# Calculated volume per atom, formation energy and maximum atomic spin moment of crystals of space group R-3m

The following 9 crystals of space group R-3m were calculated with PBE+U in VASP 6.6.1, and the table gives their volume per atom, formation energy and maximum atomic spin moment.

<table>
<tr><th>crystal</th><th>volume per atom (Å³)</th><th>formation energy (eV/atom)</th><th>max. spin moment of an atom (μB)</th></tr>
<tr><td>Gd2Co17C3</td><td>11.76</td><td>−0.03</td><td>7.0</td></tr>
<tr><td>LaGdNi7</td><td>14.65</td><td>−0.33</td><td>7.0</td></tr>
<tr><td>Fe3Co3O8</td><td>10.67</td><td>−1.55</td><td>4.3</td></tr>
<tr><td>LiMn3CoO8</td><td>11.22</td><td>−1.80</td><td>3.2</td></tr>
<tr><td>CrNi3Ag4O8</td><td>11.20</td><td>−0.94</td><td>2.9</td></tr>
<tr><td>Rb3Co2NiF9</td><td>15.96</td><td>−2.64</td><td>2.8</td></tr>
<tr><td>Na3CrNi3O8</td><td>11.06</td><td>−1.49</td><td>2.1</td></tr>
<tr><td>Cs2ZrNi3F12</td><td>17.07</td><td>−3.02</td><td>1.8</td></tr>
<tr><td>VAl3Cu3O8</td><td>9.99</td><td>−2.16</td><td>1.8</td></tr>
</table>

- The 5 crystals that contain oxygen have a mean maximum atomic spin moment of 2.9 μB. For the others the mean is 4.7 μB.
- There is a tendency for the formation energy to be higher in crystals whose maximum atomic spin moment is larger, with some exceptions.
- The tendency does not hold for Fe3Co3O8 compared with CrNi3Ag4O8. With a larger maximum atomic spin moment (4.3 μB, against 2.9 μB for CrNi3Ag4O8), Fe3Co3O8 has a lower formation energy, −1.55 eV/atom against −0.94 eV/atom.